# Films with (11-20) faces: calculated electron affinity and minimum direct gap

The table below summarises the electron affinity and minimum direct gap of 9 films with (11-20) faces. All values were obtained from LAK calculations performed in VASP. All structures had been optimised with PBE before the present calculations.

```json
[
  {"crystal": "LiHF2(11-20)", "crystal structure": "R-3m", "film": "9.1 Å", "electron affinity (eV)": 1.121, "minimum direct gap (eV)": 8.171},
  {"crystal": "LaLuO3(11-20)", "crystal structure": "P3m1", "film": "3.8 Å", "electron affinity (eV)": 1.568, "minimum direct gap (eV)": 3.412},
  {"crystal": "Mg4CdSe5(11-20)", "crystal structure": "R3m", "film": "6.4 Å", "electron affinity (eV)": 3.357, "minimum direct gap (eV)": 2.892},
  {"crystal": "SiGe2Sn(11-20)", "crystal structure": "R3m", "film": "4.2 Å, H-capped", "electron affinity (eV)": 2.914, "minimum direct gap (eV)": 2.432},
  {"crystal": "GaInSb2(11-20)", "crystal structure": "P3m1", "film": "4.5 Å", "electron affinity (eV)": 3.668, "minimum direct gap (eV)": 1.498},
  {"crystal": "CaGaGeH(11-20)", "crystal structure": "P3m1", "film": "4.2 Å", "electron affinity (eV)": 3.446, "minimum direct gap (eV)": 1.332},
  {"crystal": "Si(11-20)", "crystal structure": "R-3", "film": "11.8 Å, H-capped", "electron affinity (eV)": 3.709, "minimum direct gap (eV)": 1.231},
  {"crystal": "NaBiTeSe(11-20)", "crystal structure": "R3m", "film": "6.5 Å", "electron affinity (eV)": 3.957, "minimum direct gap (eV)": 0.876},
  {"crystal": "InN(11-20)", "crystal structure": "wurtzite", "film": "9.0 Å", "electron affinity (eV)": 4.909, "minimum direct gap (eV)": 0.694}
]
```

- The minimum direct gap and the electron affinity broadly move in opposite directions: where the former is larger, the latter is usually smaller.
- Comparing Mg4CdSe5(11-20) with SiGe2Sn(11-20) illustrates a departure from the trend. With a minimum direct gap of 2.892 eV against 2.432 eV, Mg4CdSe5(11-20) might be expected to follow the pattern, yet its electron affinity of 3.357 eV is larger than the 2.914 eV found for SiGe2Sn(11-20).
- The largest electron affinity in the table belongs to InN(11-20) (4.909 eV), and the smallest to LiHF2(11-20) (1.121 eV).